## Computed basal-plane product of resistivity and mean free path, basal-plane Drude plasma energy and density of states near the Fermi level for crystals of space group P4mm

Each row of the table is one of 7 crystals of space group P4mm, and the columns give the basal-plane product of resistivity and mean free path, basal-plane Drude plasma energy and density of states near the Fermi level. These values were obtained by calculation with PBEsol in VASP.

| crystal | basal-plane product of resistivity and mean free path (×10⁻¹⁶ Ω m²) | basal-plane Drude plasma energy (eV) | DOS within 0.2 eV of the Fermi level (states/eV per atom) |
|---|---|---|---|
| Co2NiPt | 9.9 | 5.1 | 1.17 |
| TiAlCoNi | 10.4 | 3.9 | 0.93 |
| TiAlNiCu | 6.9 | 5.4 | 0.84 |
| HfNb2WN2 | 7.3 | 5.3 | 0.74 |
| CoNiCu2 | 7.4 | 6.0 | 0.71 |
| TaAlCoIr | 9.0 | 5.2 | 0.61 |
| Al3CoNiRh | 11.6 | 4.8 | 0.45 |

Knowing the basal-plane product of resistivity and mean free path of a crystal in this table tells you little about its density of states near the Fermi level. Of all the crystals listed, Co2NiPt has the highest density of states near the Fermi level and Al3CoNiRh the lowest density of states near the Fermi level, with 1.17 states/eV per atom and 0.45 states/eV per atom.